The table lists the density, density of states near the Fermi level and mean nearest-neighbour distance of 13 crystals that contain aluminium, calculated with vdW-DF-C09 in SIESTA. The column for mean atomic mass comes from the formula, not from the calculations.

| crystal | structure | density (g/cm³) | DOS within 0.2 eV of the Fermi level (states/eV per atom) | mean nearest-neighbour distance (Å) | mean atomic mass (u) |
|---|---|---|---|---|---|
| AlB2 | P6/mmm | 3.1 | 0.12 | 1.960 | 16 |
| Ti5AlSiC3 | R3m | 4.3 | 0.33 | 2.234 | 33 |
| Al3NiCu2 | Fmm2 | 5.5 | 0.44 | 2.407 | 44 |
| Al4CoNi2Cu | Pmmm | 6.0 | 0.48 | 2.488 | 43 |
| TiAlNi2 | Heusler | 6.4 | 0.85 | 2.534 | 48 |
| CaAl2Si2 | P-3m1 | 2.4 | 0.14 | 2.613 | 30 |
| Al2CuAg | P-6m2 | 6.2 | 0.26 | 2.631 | 56 |
| Ti4Cr2AlSn | R-3m | 6.0 | 0.51 | 2.647 | 55 |
| SrAl2Si2 | P-3m1 | 2.9 | 0.14 | 2.657 | 40 |
| LaAl2Ge2 | P-3m1 | 5.0 | 0.37 | 2.679 | 68 |
| Al2Mo | I4/mmm | 5.4 | 0.94 | 2.685 | 50 |
| HfAl3 | I4/mmm | 6.3 | 0.32 | 2.780 | 65 |
| BaAl4 | I4/mmm | 3.5 | 0.28 | 2.846 | 49 |

- Crystals with a higher mean atomic mass mostly have a larger mean nearest-neighbour distance as well.
- Al3NiCu2 and CaAl2Si2 go against this tendency. Al3NiCu2 has the higher mean atomic mass (44 u against 30 u), yet its mean nearest-neighbour distance is smaller: 2.407 Å against 2.613 Å.
- BaAl4 has the largest mean nearest-neighbour distance in the table, 2.846 Å, and AlB2 has the smallest mean nearest-neighbour distance, 1.960 Å.